### Calculated net spin moment per atom and density of states near the Fermi level for crystals of space group P2/m

For 6 crystals of space group P2/m we calculated the net spin moment per atom and density of states near the Fermi level with optB88-vdW in SIESTA 5.4.2, and the table collects the results. One thing to keep in mind is that the structures were relaxed with PBE before these calculations were done. We didn't compute the mean atomic mass. It is set by the formula of each crystal.

| crystal | net moment per atom (μB) | mean atomic mass (u) | DOS within 0.2 eV of the Fermi level (states/eV per atom) |
|---|---|---|---|
| Fe3Pt | 2.1 | 90.7 | 0.7 |
| FeCo3Ni4 | 1.2 | 58.4 | 1.1 |
| Co3Ni4Ag | 0.9 | 64.9 | 1.3 |
| Co3Ni4Cu | 0.9 | 59.4 | 1.3 |
| Ni5Pt | 0.6 | 81.4 | 1.7 |
| Ni3Pt | 0.5 | 92.8 | 1.4 |

The density of states near the Fermi level and the net spin moment per atom mostly pull in opposite directions here. Where the density of states near the Fermi level is higher, the net spin moment per atom is usually smaller. One pair that breaks the pattern is Ni5Pt and Ni3Pt. The density of states near the Fermi level of Ni5Pt is 1.7 states/eV per atom and that of Ni3Pt is 1.4 states/eV per atom, yet the net spin moment per atom of Ni5Pt, 0.6 μB, is larger than the 0.5 μB of Ni3Pt. If you scan the net spin moment per atom column, the top value belongs to Fe3Pt with 2.1 μB and the bottom value to Ni3Pt with 0.5 μB.